## Calculated defect formation energy, gap between filled and empty levels and maximum shift of a host atom of point defects in crystals that contain cadmium

The table below lists the defect formation energy, gap between filled and empty levels and maximum shift of a host atom of 19 point defects in crystals that contain cadmium, as I calculated them with r2SCAN in VASP 6.6.1.

| crystal | crystal structure | defect | defect formation energy (eV) | gap between filled and empty levels (eV) | max. shift of a host atom (Å) |
|---|---|---|---|---|---|
| MgCdS2 | R-3m | Mg-on-Cd antisite, cell of 28 atoms | -1.917 | 2.05 | 0.062 |
| Mg2ZnCdS4 | R3m | Mg-on-Zn antisite, cell of 32 atoms | -1.440 | 2.59 | 0.073 |
| ZnCdHgS3 | P3m1 | F interstitial, cell of 25 atoms | -1.377 | 0.00 | 0.125 |
| Zn3Cd3SeS5 | Cm | Zn-on-Cd antisite (next to 4 S), cell of 24 atoms | -0.402 | 1.55 | 0.171 |
| Cd2TeSe | C222 | Te-on-Se antisite (site 2 of 2), cell of 24 atoms | 0.418 | 1.05 | 0.138 |
| HgCdTe2 | P3m1 | Hg-on-Cd antisite, cell of 36 atoms | 0.758 | 0.12 | 0.006 |
| CdSe2 | Pa-3 | Cd vacancy, cell of 23 atoms | 1.118 | 0.00 | 0.069 |
| TiCd2SnO6 | R3 | H interstitial, cell of 41 atoms | 1.168 | 0.00 | 0.352 |
| Cd5HgS6 | P3m1 | Hg-on-Cd antisite (site 3 of 5), cell of 36 atoms | 1.224 | 0.96 | 0.032 |
| ZnCd3Te4 | P-43m | Cd interstitial, cell of 33 atoms | 1.968 | 0.67 | 0.215 |
| BeCdSn2As4 | I-42m | Be vacancy, cell of 31 atoms | 2.235 | 0.00 | 0.181 |
| CdAs2 | I4_122 | Cd-on-As antisite, cell of 24 atoms | 2.376 | 0.00 | 0.346 |
| Mg3Zn2CdO6 | P3m1 | Zn-on-Mg antisite (site 2 of 3), cell of 36 atoms | 2.553 | 1.37 | 0.014 |
| CdS | wurtzite | Cd interstitial, cell of 37 atoms | 2.587 | 0.00 | 0.154 |
| Mg5ZnCdSe7 | Imm2 | Cd interstitial, cell of 29 atoms | 2.614 | 0.21 | 2.985 |
| MgCd4Te4Se | Cm | Kr interstitial, cell of 31 atoms | 2.808 | 1.24 | 1.687 |
| MgIn4CdSe8 | F-43m | Se vacancy (next to 1 Cd and 3 In), cell of 27 atoms | 3.062 | 0.00 | 1.856 |
| CsCdF3 | cubic perovskite | Cu interstitial, cell of 41 atoms | 4.370 | 0.00 | 0.435 |
| CdZnS2 | P-4m2 | Cd-on-S antisite, cell of 32 atoms | 4.370 | 0.77 | 0.656 |

I find that a higher defect formation energy usually goes with a larger maximum shift of a host atom here. The tendency does not hold for the Zn-on-Mg antisite in Mg3Zn2CdO6 and the Zn-on-Cd antisite in Zn3Cd3SeS5. The defect formation energy of the Zn-on-Mg antisite in Mg3Zn2CdO6 is higher (2.553 eV against -0.402 eV), but its maximum shift of a host atom (0.014 Å) is smaller than that of the Zn-on-Cd antisite in Zn3Cd3SeS5 (0.171 Å). The crystals the Cd interstitial in CdS and the Cd interstitial in Mg5ZnCdSe7 have nearly the same defect formation energy (2.587 eV and 2.614 eV), but their maximum shift of a host atom differs clearly: 0.154 Å against 2.985 Å. The 6 crystals that contain selenium have a mean maximum shift of a host atom of 1.151 Å, the others one of 0.204 Å. Of the crystals listed, the Cd interstitial in Mg5ZnCdSe7 has the largest maximum shift of a host atom (2.985 Å) and the Hg-on-Cd antisite in HgCdTe2 the smallest maximum shift of a host atom (0.006 Å). For the neutral defects listed, the energies are relative to the pure elements, with which atoms are exchanged.